Table of mean nearest-neighbour distance and maximum atomic spin moment for sheets that contain manganese

I calculated the mean nearest-neighbour distance and maximum atomic spin moment of 7 sheets that contain manganese with PBE in Quantum ESPRESSO 7.5, and the table below lists the results.

\begin{tabular}{lrr}
\hline
crystal & mean nearest-neighbour distance (Å) & max. spin moment of an atom (μB) \\
\hline
Mn2CrO6 & 1.9171 & 2.521 \\
MnFeP2S6 & 2.1454 & 4.058 \\
MnFeP2Se6 & 2.3086 & 4.130 \\
Mn2SbPSe6 & 2.4390 & 3.708 \\
MnBi2Te2S2 & 2.8307 & 4.259 \\
MnBi2Te2Se2 & 2.8891 & 4.306 \\
La2MnTe2Se2 & 2.9352 & 4.449 \\
\hline
\end{tabular}

La2MnTe2Se2 has the largest mean nearest-neighbour distance in the table, 2.9352 Å, and Mn2CrO6 the smallest, 1.9171 Å. There is a tendency for the maximum atomic spin moment to be larger in crystals whose mean nearest-neighbour distance is larger, but it does not hold for every pair. An exception I find is Mn2SbPSe6, whose mean nearest-neighbour distance (2.4390 Å) is larger than that of MnFeP2S6 (2.1454 Å) while its maximum atomic spin moment (3.708 μB) is smaller than that of MnFeP2S6 (4.058 μB).